Calculated volume per atom and density for crystals that contain zinc

For 6 crystals that contain zinc, the volume per atom and density were calculated at the optB86b-vdW+U level using VASP. The results are collected in the following table. Note on the columns: the mean atomic mass is obtained from the formula, not from the calculations.

<table>
<tr><th>crystal</th><th>structure</th><th>volume per atom (Å³)</th><th>density (g/cm³)</th><th>mean atomic mass (u)</th></tr>
<tr><td>MgZnO2</td><td>P-3m1</td><td>9.2</td><td>5.510</td><td>30.4</td></tr>
<tr><td>ZnSnO2</td><td>P4mm</td><td>16.9</td><td>5.324</td><td>54.0</td></tr>
<tr><td>Zn2SiGeP4</td><td>I-4</td><td>19.5</td><td>3.786</td><td>44.4</td></tr>
<tr><td>ZnGeP2</td><td>I-42d</td><td>20.1</td><td>4.130</td><td>50.0</td></tr>
<tr><td>Zn2SeS</td><td>R3m</td><td>20.5</td><td>4.886</td><td>60.4</td></tr>
<tr><td>ZnBeTeSe</td><td>P3m1</td><td>22.6</td><td>5.158</td><td>70.2</td></tr>
</table>

The largest volume per atom in the table belongs to ZnBeTeSe, with 22.6 Å³. The smallest belongs to MgZnO2, with 9.2 Å³. A higher mean atomic mass mostly goes with a larger volume per atom in this table. Compare ZnSnO2 and Zn2SiGeP4: the mean atomic mass is 54.0 u for ZnSnO2 and 44.4 u for Zn2SiGeP4, so ZnSnO2 has the higher mean atomic mass. Its volume per atom, however, is smaller: 16.9 Å³ against 19.5 Å³.